## Worked example with crystals of two elements and their elastic constants C44

For this exercise we took 15 crystals of two elements and calculated their elastic constants C44 with LDA, using CP2K. The results are in the table. The column with the mean atomic mass was taken from the formulas, not from the calculations.

```
crystal,structure,C44 (GPa),mean atomic mass (u)
SnSb,rock salt,17.8,120.2
PbO,P4/nmm,5.6,111.6
SiSn7,P-43m,38.0,107.4
Bi2O3,Fd-3m,28.4,93.2
SnSe2,CdI2 type,11.6,92.2
VBr2,CdI2 type,9.0,70.2
SnO,rock salt,18.9,67.4
BSb,P-6m2,5.8,66.3
SnS2,Fd-3m,39.2,60.9
Sn3N4,P6_3/m,41.4,58.9
GeC,P3m1,146.4,42.3
GaN,rock salt,223.1,41.9
SiS2,P3_221,29.3,30.7
Si3N4,Fd-3m,351.0,20.0
SiC3,P-4m2,331.6,16.0
```

The elastic constant C44 was highest for Si3N4 at 351.0 GPa and lowest for PbO at 5.6 GPa. The mean atomic mass and the elastic constant C44 tended to move in opposite directions. Crystals whose mean atomic mass was higher mostly had an elastic constant C44 that was lower. The trend did not hold for every pair. SiSn7 had the higher mean atomic mass (107.4 u against 66.3 u), yet its elastic constant C44 (38.0 GPa) was higher than that of BSb (5.8 GPa).